This table holds calculated values of lattice parameter a, density and band gap for 7 crystals with the spinel structure. The calculations used SCAN and were run in VASP. The mean atomic mass column is computed from the chemical formula alone.

\begin{tabular}{lrrrr}
\hline
crystal & a (Å) & density (g/cm³) & mean atomic mass (u) & band gap (eV) \\
\hline
MgAl2O4 & 8.07 & 3.60 & 20.3 & 6.210 \\
MgSc2O4 & 8.74 & 3.54 & 25.5 & 4.436 \\
Al2CdS4 & 10.27 & 3.61 & 42.1 & 3.012 \\
Ga2CdS4 & 10.40 & 4.49 & 54.3 & 1.919 \\
In2CdS4 & 10.90 & 4.82 & 67.2 & 1.716 \\
Y2CdS4 & 11.23 & 3.93 & 59.8 & 1.546 \\
CaCo2S4 & 10.11 & 3.68 & 40.9 & 1.498 \\
\hline
\end{tabular}

The density spans from 3.54 g/cm³ for MgSc2O4 to 4.82 g/cm³ for In2CdS4. The density and the mean atomic mass tend to move together. Where the density is higher, the mean atomic mass is mostly higher too. Compare MgAl2O4 and MgSc2O4: the density is 3.60 g/cm³ for MgAl2O4 and 3.54 g/cm³ for MgSc2O4, while the mean atomic mass is 20.3 u and 25.5 u. Against the tendency, the mean atomic mass of MgAl2O4 is lower. Among the 4 crystals that contain cadmium, the density averages 4.21 g/cm³. Outside this group the average is 3.61 g/cm³.